Calculated densities of states near the Fermi level for 9 crystals that contain arsenic (revTPSS, VASP 6.6.1). The crystal structures used here come from relaxations done with r2SCAN. Mean atomic mass comes straight from the formula, not from the calculations.

\begin{tabular}{lrr}
\hline
crystal & mean atomic mass (u) & DOS within 0.2 eV of the Fermi level (states/eV per atom) \\
\hline
CoPdSbAs (Pmm2) & 90.5 & 0.6 \\
LuPb2AsS6 (P4/mmm) & 85.7 & 0.7 \\
GaInAs2 (R-3m) & 83.6 & 0.5 \\
MoAs2 (C2/m) & 81.9 & 0.4 \\
Cu4As2Se (P-6m2) & 69.0 & 0.6 \\
Ga5As4N (Imm2) & 66.2 & 0.0 \\
Mg3Sb2As2P2 (Cmm2) & 58.7 & 0.2 \\
Co4AsC2Cl (P-6m2) & 46.3 & 0.4 \\
Al2AsN (Cm) & 35.7 & 0.0 \\
\hline
\end{tabular}

On the whole, crystals with a higher density of states near the Fermi level also have a higher mean atomic mass, though not without exception. Compare Co4AsC2Cl with Ga5As4N: Co4AsC2Cl has the higher density of states near the Fermi level (0.4 states/eV per atom against 0.0 states/eV per atom) but the lower mean atomic mass (46.3 u against 66.2 u).